**Calculated ionisation energy, band gap and electron affinity of films with (001) faces that contain oxygen**

For 9 films with (001) faces that contain oxygen, the ionisation energy, band gap and electron affinity were calculated in SIESTA at the LDA level and are listed in the table. Before these calculations, all structures had been relaxed with PBEsol.

| crystal | crystal structure | film | ionisation energy (eV) | band gap (eV) | electron affinity (eV) |
|---|---|---|---|---|---|
| CrO2(001) | P4_2/mnm | 5.8 Å | 6.347 | 0.5 | 5.9 |
| MgZnO2(001) | I4_1/amd | 8.5 Å | 4.873 | 1.6 | 3.3 |
| HfSO(001) | P2_13 | 8.4 Å | 5.195 | 2.0 | 3.2 |
| MgTa2O6(001) | P4_2/mnm | 13.8 Å | 7.563 | 2.5 | 5.0 |
| TaInO4(001) | P2/c | 10.3 Å | 6.867 | 2.6 | 4.3 |
| MgSiO3(001) | C2/m | 16.5 Å | 6.277 | 2.7 | 3.6 |
| TiGeO4(001) | I4_1/a | 7.7 Å | 7.773 | 2.9 | 4.9 |
| Al2O3(001) | C2/m | 5.5 Å | 7.003 | 3.0 | 4.0 |
| YNbO4(001) | P2/c | 10.5 Å | 7.360 | 3.5 | 3.9 |

- Crystals with a higher ionisation energy mostly have a larger electron affinity as well.
- YNbO4(001) goes against this tendency. Its ionisation energy is higher than that of CrO2(001) (7.360 eV against 6.347 eV), yet its electron affinity is smaller (3.9 eV against 5.9 eV).
- Across the table the ionisation energy ranges from 4.873 eV for MgZnO2(001) to 7.773 eV for TiGeO4(001).
- With an ionisation energy of 6.347 eV for CrO2(001) and 6.277 eV for MgSiO3(001), the two are close in ionisation energy, yet their electron affinities differ clearly: 5.9 eV against 3.6 eV.